# Crystals that contain osmium: mean nearest-neighbour distance and formation energy

Please find below the mean nearest-neighbour distance and formation energy of 11 crystals that contain osmium, which I calculated with PBEsol in VASP. The mean atomic mass is simply derived from the formula and is not a calculated result.

```
crystal     structure  mean nearest-neighbour distance (Å)  mean atomic mass (u)  formation energy (eV/atom)
Os2As2O7        Fd-3m                                2.009                  58.4                     -0.9279
Zn4OsN4         P-43m                                2.028                  56.4                      0.4700
RbOs2O6         Fd-3m                                2.049                  62.4                     -1.2559
CsOs2O6         Fd-3m                                2.052                  67.7                     -1.2812
SrZrOsPbO6        I-4                                2.127                  67.2                     -2.1944
Ru3OsAs8         C2/m                                2.436                  91.1                     -0.3770
RbOs2S6         Fd-3m                                2.449                  73.1                     -0.1142
TiOsAs           P31m                                2.525                 104.3                     -0.5159
Al4CoOs3        Im-3m                                2.568                  92.2                     -0.4187
RbOs2Se6        Fd-3m                                2.576                 104.4                     -0.0016
ScOs2        P6_3/mmc                                2.681                 141.8                     -0.3662
```

The mean nearest-neighbour distance and the mean atomic mass tend to rise together: crystals with a larger mean nearest-neighbour distance mostly show a higher mean atomic mass. This does not hold for Zn4OsN4 and Os2As2O7. The mean nearest-neighbour distance of Zn4OsN4 is larger, at 2.028 Å against 2.009 Å, but its mean atomic mass is lower, at 56.4 u against 58.4 u.

For RbOs2O6 2.049 Å, RbOs2S6 2.449 Å, RbOs2Se6 2.576 Å, in which one element is replaced by the next one down its group, the mean nearest-neighbour distance rises each time. Of the crystals in the table, ScOs2 has the largest mean nearest-neighbour distance, at 2.681 Å, and Os2As2O7 has the smallest mean nearest-neighbour distance, at 2.009 Å.